## Bismuth-doped crystals that contain oxygen: maximum gap near the Fermi level and substitution energy

The table lists the maximum gap near the Fermi level and substitution energy of 8 bismuth-doped crystals that contain oxygen. All values were calculated with r2SCAN in GPAW 26.7.0.

| crystal | crystal structure | defect | max. gap near the Fermi level (eV) | substitution energy (eV) |
|---|---|---|---|---|
| SrO | rock salt | Bi-doped, cell of 32 atoms | 3.40 | 6.26 |
| SrTiO3 | cubic perovskite | Bi-doped, cell of 40 atoms | 2.52 | 6.35 |
| Zr3TiO8 | I-42m | Bi-doped, cell of 24 atoms | 2.27 | 8.83 |
| ZrTiO4 | P2/c | Bi-doped, cell of 24 atoms | 2.24 | 8.66 |
| SnSiO4 | P-42_1m | Bi-doped, cell of 24 atoms | 1.38 | 3.97 |
| Ba2TiSnO6 | Fm-3m | Bi-doped, cell of 40 atoms | 0.81 | 3.22 |
| WSnO5 | C2 | Bi-doped, cell of 28 atoms | 0.77 | 3.02 |
| GeSnO4 | P-42_1m | Bi-doped, cell of 24 atoms | 0.66 | 3.63 |

- The maximum gap near the Fermi level tends to be larger in crystals whose substitution energy is higher.
- An exception is Bi-doped Zr3TiO8. Its substitution energy is higher than that of Bi-doped SrO (8.83 eV against 6.26 eV), but its maximum gap near the Fermi level is smaller: 2.27 eV against 3.40 eV.
- The mean substitution energy is 3.46 eV over the 4 crystals that contain tin and 7.53 eV over the remaining ones.
- The substitution energy is highest for Bi-doped Zr3TiO8 and lowest for Bi-doped WSnO5.

We consider neutral defects only. The energies assume that atoms are exchanged with the pure elements.